## Calculated minimum direct gaps for a set of crystals of four elements

The table below lists the minimum direct gaps of 9 crystals of four elements, calculated with HSE06 in the unnamed plane-wave code. All calculations start from structures previously relaxed with rVV10. Keep in mind that the mean atomic mass is taken from the formula and is not an output of the calculations.

```
crystal     structure  mean atomic mass (u)  minimum direct gap (eV)
SnPbTeSe          R3m                 133.1                      0.6
WMoTe2Se2        P3m1                 115.5                      1.4
GeSb2Te3Se        R3m                 111.1                      0.7
WMo3Te4Se4       P3m1                 108.2                      1.2
ZrPt3Se4S4       P2/m                  93.4                      1.1
TaPb2BiO6        Pmm2                  90.0                      2.6
HfTi2Ge3O9       P4mm                  42.4                      4.0
MgZn2Ge3O6       P3m1                  39.1                      1.8
LiCoH4O4          P-1                  13.4                      4.4
```

There is a general trend for the minimum direct gap to fall as the mean atomic mass rises, although it does not hold for every crystal. Compare WMoTe2Se2 and ZrPt3Se4S4. The mean atomic mass of WMoTe2Se2 (115.5 u) is higher than that of ZrPt3Se4S4 (93.4 u), but the minimum direct gap of WMoTe2Se2 (1.4 eV) is larger than that of ZrPt3Se4S4 (1.1 eV). The largest minimum direct gap in the table, 4.4 eV, is found for LiCoH4O4. At the other end, SnPbTeSe has the smallest minimum direct gap, 0.6 eV.